Each row gives the calculated distance to the site's neighbours and substitution energy for one of 7 point defects in crystals that contain selenium. The calculations used r2SCAN, run in VASP 6.6.1.

```
crystal,crystal structure,defect,mean distance to neighbours (Å),substitution energy (eV)
Cd2SeS,P3m1,"As-doped, cell of 36 atoms",2.59,2.209
Mg6TeSe3S2,P3m1,"Br-doped, cell of 48 atoms",2.77,1.913
PbSe,rock salt,"As-doped, cell of 32 atoms",3.01,1.793
SnSeS,Imma,"Bi-doped, cell of 24 atoms",2.78,1.169
Zn2CdSe3,P3m1,"Al-doped, cell of 24 atoms",2.46,0.977
YSe,rock salt,"P-doped, cell of 32 atoms",2.74,-0.311
Cd2Hg2Te3Se,R3m,"Al-doped, cell of 32 atoms",2.67,-0.425
```

Within this set, the distance to the site's neighbours does not follow the substitution energy in any recognizable way. Dividing the table by whether the crystals contain cadmium gives 3 crystals with a mean distance to the site's neighbours of 2.57 Å and a remainder with a mean of 2.83 Å. No crystal in the table exceeds the distance to the site's neighbours of As-doped PbSe, which is 3.01 Å. None falls below that of Al-doped Zn2CdSe3, which is 2.46 Å.

The defects carry no charge. Atoms removed or added are exchanged with the pure elements.